# Calculated mean nearest-neighbour distance, longitudinal speed of sound and elastic constant C11 of crystals that contain tantalum

Each row of the table is one of 18 crystals that contain tantalum. The columns give the mean nearest-neighbour distance, longitudinal speed of sound and elastic constant C11 from PET-OMAD-S calculations. UPET was used for all of them.

```
crystal     structure  mean nearest-neighbour distance (Å)  longitudinal speed of sound (km/s)  C11 (GPa)
TaNb2N3           R32                               2.2118                                 7.3     527.99
TaNb3N4         P-6m2                               2.2063                                 7.4     527.61
TaNbVC3          I4mm                               2.1166                                 7.2     521.77
TaNbC2          P-3m1                               2.2513                                 6.8     468.65
Ta2VMoC2         P3m1                               2.1135                                 5.6     444.34
TaC           WC type                               2.2564                                 5.6     434.69
TaW6Mo           R-3m                               2.7364                                 4.8     421.09
Ta2NbMoC2        P3m1                               2.1541                                 5.5     417.17
TaAlRu2       Heusler                               2.6499                                 5.9     416.85
Ta3C2             R3m                               2.1634                                 4.9     415.76
TaNbC            P3m1                               2.1782                                 5.4     384.82
TiTaNb2C2        P3m1                               2.1576                                 5.6     362.80
Ta3Au           Pm-3n                               2.6644                                 4.0     357.17
Zr2Ta2SiC3        R3m                               2.2869                                 5.8     338.77
TaNbSi2C4        P3m1                               1.9538                                 6.8     335.21
TiTaRu2       Heusler                               2.6814                                 5.3     316.29
Ta3Nb          P4/mmm                               2.8405                                 3.6     198.66
Li2TaVSe6          R3                               2.4237                                 3.3      70.83
```

TaNb3N4 has the highest longitudinal speed of sound here, 7.4 km/s. Li2TaVSe6 has the lowest, 3.3 km/s. The elastic constant C11 and the longitudinal speed of sound tend to go together. A higher elastic constant C11 mostly comes with a higher longitudinal speed of sound. An exception appears with TaW6Mo and TaNbSi2C4. Of the two, TaW6Mo has the higher elastic constant C11: 421.09 GPa versus 335.21 GPa. Its longitudinal speed of sound, however, is lower: 4.8 km/s versus 6.8 km/s. Ta2NbMoC2 and Zr2Ta2SiC3 give another counterexample. Here Ta2NbMoC2 has a higher elastic constant C11 than Zr2Ta2SiC3, at 417.17 GPa versus 338.77 GPa. But the longitudinal speed of sound of Ta2NbMoC2 is lower, at 5.5 km/s versus 5.8 km/s. The 9 crystals that contain niobium have a mean longitudinal speed of sound of 6.2 km/s. The others have a mean of 5.0 km/s. A caution applies here. The calculations say nothing about whether each crystal can be made. Some are known only on paper.